The effective electron mass, effective hole mass and minimum direct gap of 10 crystals of three elements are listed in the table below. All values were calculated with SCAN in VASP. The calculations were carried out on structures that had already been relaxed with r2SCAN.

| crystal | structure | electron mass (mₑ) | hole mass (mₑ) | minimum direct gap (eV) |
|---|---|---|---|---|
| Sc4AlN5 | R-3m | 0.29 | 0.4 | 1.713 |
| Lu2Si2O7 | C2/m | 0.47 | 2.7 | 5.164 |
| KSbS2 | C2/c | 0.48 | 0.9 | 1.831 |
| Mg5Te4S | I-4m2 | 0.25 | 0.5 | 2.733 |
| K3TaO8 | I-42m | 1.53 | 3.9 | 3.941 |
| Ta3NbO10 | Pmm2 | 0.59 | 1.8 | 2.873 |
| Sc4InN5 | R-3m | 0.41 | 0.4 | 1.794 |
| TaSeN | C2/m | 0.78 | 0.8 | 1.033 |
| Si3Ge3N8 | Pm | 0.36 | 1.3 | 3.822 |
| ScAlN2 | Cm | 1.07 | 2.9 | 3.767 |

The minimum direct gap is largest for Lu2Si2O7 (5.164 eV) and smallest for TaSeN (1.033 eV). A broad positive relation between minimum direct gap and effective hole mass is seen: the crystals with a larger minimum direct gap mostly show a larger effective hole mass. The tendency does not hold for Sc4InN5 and TaSeN. With a minimum direct gap of 1.794 eV, Sc4InN5 exceeds TaSeN (1.033 eV), but its effective hole mass, 0.4 mₑ, is smaller than that of TaSeN, 0.8 mₑ. The crystals Si3Ge3N8 and ScAlN2 have nearly the same minimum direct gap (3.822 eV and 3.767 eV) but clearly different effective hole masses (1.3 mₑ and 2.9 mₑ). A mean minimum direct gap of 3.993 eV is obtained for the 3 crystals that contain oxygen, and one of 2.385 eV for the rest.